Below, the volume per atom and formation energy of 12 crystals of space group R-3m that contain carbon are shown. These values were obtained from PET-OMat-S calculations in UPET 0.3.1.

| crystal | volume per atom (Å³) | formation energy (eV/atom) |
|---|---|---|
| Zr5Si2C3 | 15.7 | −0.842 |
| TaNbCN | 11.2 | −0.814 |
| Zr2HC | 12.9 | −0.721 |
| TaNb3C4 | 11.4 | −0.553 |
| TaNb4C5 | 11.4 | −0.546 |
| Zr2Nb2CrC5 | 11.5 | −0.520 |
| Ta4CrC5 | 10.8 | −0.464 |
| NbVC2 | 10.3 | −0.450 |
| Ti2CrWC4 | 9.8 | −0.405 |
| TaWC2 | 10.8 | −0.188 |
| Cr3Al4C6 | 10.2 | 0.138 |
| CoNiC4 | 7.9 | 1.695 |

At the top of the range in volume per atom stands Zr5Si2C3, with 15.7 Å³. At the bottom stands CoNiC4, with 7.9 Å³. On the whole, the formation energy is lower in crystals whose volume per atom is larger. The trend is not without exceptions. Zr2Nb2CrC5 is an exception. Its volume per atom is larger than that of TaNbCN (11.5 Å³ against 11.2 Å³). Yet its formation energy, −0.520 eV/atom, is higher than that of TaNbCN, −0.814 eV/atom. Of these crystals, 3 contain zirconium. Their mean volume per atom is 13.4 Å³. For the others, it is 10.4 Å³.